The following data cover 14 crystals of space group Cm. For each, the table gives the bulk modulus and Debye temperature, calculated with PBEsol in the unnamed plane-wave code.

```
crystal       bulk modulus (GPa)  elastic Debye temperature (K)
In4I2BrCl                   20.7                         136.06
Mg4Te3S                     38.8                         199.29
ZnCd3HgSe5                  53.8                         186.32
Al5Ga3Sb4As4                55.5                         289.19
Al4SbAs3                    66.3                         343.12
In3Ag3TeSe5                 68.3                         210.71
Al4SbAsP2                   72.9                         399.92
ScAlInBP4                   77.9                         390.98
BeCu2SiSeS3                 91.8                         406.59
B3SbAsP                    135.2                         656.20
Si2C                       141.8                         782.60
Sc2TiSiO7                  147.0                         595.35
Mg2ZrTi3O10                164.1                         613.03
TaNbGa2O8                  184.9                         473.39
```

Of the crystals listed, TaNbGa2O8 has the highest bulk modulus, at 184.9 GPa, and In4I2BrCl has the lowest bulk modulus, at 20.7 GPa. As a rule, crystals with a higher Debye temperature also have a higher bulk modulus, though the tendency is not strict. Compare B3SbAsP with TaNbGa2O8: the Debye temperature of B3SbAsP is higher (656.20 K against 473.39 K), while its bulk modulus is lower (135.2 GPa against 184.9 GPa). This runs against the tendency. Another case that does not follow the tendency involves Si2C and Mg2ZrTi3O10. With 782.60 K, the Debye temperature of Si2C is higher than the 613.03 K of Mg2ZrTi3O10, while the bulk modulus of Si2C is lower, 141.8 GPa against 164.1 GPa. Of the crystals listed, 3 contain oxygen. Their mean bulk modulus is 165.3 GPa, while that of the others is 74.8 GPa.